Calculated work function, band gap and surface energy of films with (11-20) faces

Listed here are 14 films with (11-20) faces together with their work function, band gap and surface energy, which were computed with PBEsol using VASP 6.6.1.

\begin{tabular}{lrrrrr}
\hline
crystal & crystal structure & film & work function (eV) & band gap (eV) & surface energy (J/m²) \\
\hline
Ti2NO(11-20) & R-3m & 9.0 Å & 3.1 & 0.000 & 2.567 \\
Mg4AlSb(11-20) & R-3m & 9.4 Å & 3.7 & 0.000 & 0.631 \\
Ni2MoSi3(11-20) & R3m & 3.7 Å & 4.7 & 0.000 & 1.917 \\
CuAgAuSn(11-20) & P3m1 & 8.4 Å & 4.5 & 0.000 & 0.857 \\
LiPd(11-20) & WC type & 9.6 Å & 3.5 & 0.000 & 1.329 \\
TaCo2Cu(11-20) & P3m1 & 5.3 Å & 4.5 & 0.000 & 1.818 \\
VSiC2(11-20) & P3m1 & 4.7 Å & 4.6 & 0.000 & 2.442 \\
Ta2CS(11-20) & R-3m & 11.3 Å & 4.0 & 0.000 & 2.315 \\
KTiSe2(11-20) & R3m & 5.6 Å & 3.2 & 0.000 & 0.358 \\
CaSi2(11-20) & CdI2 type & 7.7 Å & 3.9 & 0.000 & 0.888 \\
CoSe(11-20) & NiAs type & 3.5 Å & 4.5 & 0.000 & 0.169 \\
AlCu2Ag2(11-20) & R3m & 8.4 Å & 4.4 & 0.000 & 1.225 \\
FePdSi4(11-20) & R-3m & 3.8 Å & 4.8 & 0.000 & 1.569 \\
Ag2PdSn(11-20) & P3m1 & 9.2 Å & 4.4 & 0.000 & 0.772 \\
\hline
\end{tabular}

No consistent pattern links the surface energy to the work function among the crystals listed.